Computed values of minimum direct gap and effective electron mass: crystals that contain oxygen

For each of 10 crystals that contain oxygen, the table gives minimum direct gap and effective electron mass. The values come from calculations with LDA, carried out in Quantum ESPRESSO. Structures: relaxed with rev-vdW-DF2 prior to the calculations reported here.

```
crystal	minimum direct gap (eV)	electron mass (mₑ)
Sr2Pb2SO3 (Fmm2)	0.6	0.317
CdSn3O4 (Cm)	0.9	0.352
GePbO2 (P4/nmm)	1.5	0.370
GeSnO2 (Pmc2_1)	1.6	0.406
AlBCO (P3m1)	1.7	0.510
Sc2Ge2O5 (P-3m1)	1.0	0.628
TaPb3PO8 (R3m)	2.8	0.652
Pb3TeO6 (P2_1/m)	1.5	0.998
VPb3PO8 (R3m)	3.1	1.100
Pb3SeO6 (P2_1/m)	2.2	1.112
```

Sr2Pb2SO3 has the smallest effective electron mass in the table, at 0.317 mₑ. The largest effective electron mass, 1.112 mₑ, is found for Pb3SeO6. Where the minimum direct gap is larger, the effective electron mass is mostly larger as well. An exception is AlBCO: its minimum direct gap is larger than that of Pb3TeO6 (1.7 eV against 1.5 eV), but its effective electron mass is smaller (0.510 mₑ against 0.998 mₑ). Splitting the table into the 6 crystals that contain lead and the rest gives a mean effective electron mass of 0.758 mₑ for the first group and 0.474 mₑ for the second.